This table collects the calculated formation energy and net spin moment per atom outside the frozen 4f shells of 8 crystals that contain manganese. VASP 6.6.1 serves for all calculations, which use PBE.

| crystal | structure | formation energy (eV/atom) | net moment per atom, without frozen 4f (μB) |
|---|---|---|---|
| SmMn4Sn6 | C2 | −0.090 | 0.00 |
| PrMn4Al8 | I4/mmm | −0.318 | 0.00 |
| Sm2HfMn16 | R3m | 0.058 | 0.34 |
| Tm5Mn6Co13C6 | P6/mmm | −0.141 | 0.63 |
| Tm2Mn12P7 | P-6 | −0.717 | 0.76 |
| Er2Mn12P7 | P-6 | −0.715 | 0.76 |
| DyMn2Ge | Pnma | −0.178 | 1.39 |
| Tb5Mn15B4 | P4/mmm | 0.091 | 1.57 |

The formation energy ranges from −0.717 eV/atom for Tm2Mn12P7 to 0.091 eV/atom for Tb5Mn15B4. The entries do not reveal a consistent dependence of the formation energy on the net spin moment per atom outside the frozen 4f shells.